The volume per atom and Fermi velocity of 9 crystals that contain magnesium are listed in the table below. All values were calculated at the PW91 level with SIESTA 5.4.2.

```
crystal   structure  volume per atom (Å³)  mean Fermi velocity (×10⁵ m/s)
LiMgAuSn      F-43m                  18.9                             8.6
MgCuO2         R-3m                   9.8                             1.4
MgAg      CsCl type                  18.4                            13.0
Lu2MgAl     Heusler                  23.2                             4.1
MgCdAuSn      F-43m                  21.8                            10.6
MgSiN2        P-6m2                  13.5                             2.1
MgAu      CsCl type                  17.8                            13.7
NaMg           Pmmn                  28.0                             8.6
MgPtAs2         R3m                  25.0                             4.3
```

The smallest volume per atom is obtained for MgCuO2, with 9.8 Å³, and the largest for NaMg, with 28.0 Å³. When the Fermi velocity is compared with the volume per atom, no clear pattern emerges.